Nitrogen-doped crystals that contain phosphorus: calculated gap between filled and empty levels and substitution energy

The table below lists the gap between filled and empty levels and substitution energy of 8 nitrogen-doped crystals that contain phosphorus, calculated at the PBE level with Quantum ESPRESSO 7.5.

```
crystal      crystal structure                     defect  gap between filled and empty levels (eV)  substitution energy (eV)
In4AsP3                     Pm  N-doped, cell of 32 atoms                                      0.00                       1.4
Li2PdP2O7                 Imma  N-doped, cell of 24 atoms                                      0.00                       4.1
Ga3In3As4P2               C222  N-doped, cell of 24 atoms                                      0.03                       1.5
Ga3As2P                     Cm  N-doped, cell of 36 atoms                                      0.11                       1.3
In2PO5                     P-1  N-doped, cell of 32 atoms                                      0.37                       4.3
AlGa3P4                   Amm2  N-doped, cell of 32 atoms                                      0.92                       1.1
AlGa2AsP2                 Imm2  N-doped, cell of 30 atoms                                      1.02                       0.5
AlP                zinc blende  N-doped, cell of 32 atoms                                      1.40                      −0.2
```

A smaller gap between filled and empty levels is mostly found in crystals whose substitution energy is higher. For N-doped In2PO5 and N-doped In4AsP3 the tendency does not hold. With 4.3 eV, the substitution energy of N-doped In2PO5 is higher than the 1.4 eV of N-doped In4AsP3, yet its gap between filled and empty levels, 0.37 eV, is larger than 0.00 eV. The 3 crystals that contain aluminium have a mean gap between filled and empty levels of 1.11 eV, while the remaining ones average 0.10 eV. The defects considered here are neutral, with energies given for atoms exchanged with the pure elements.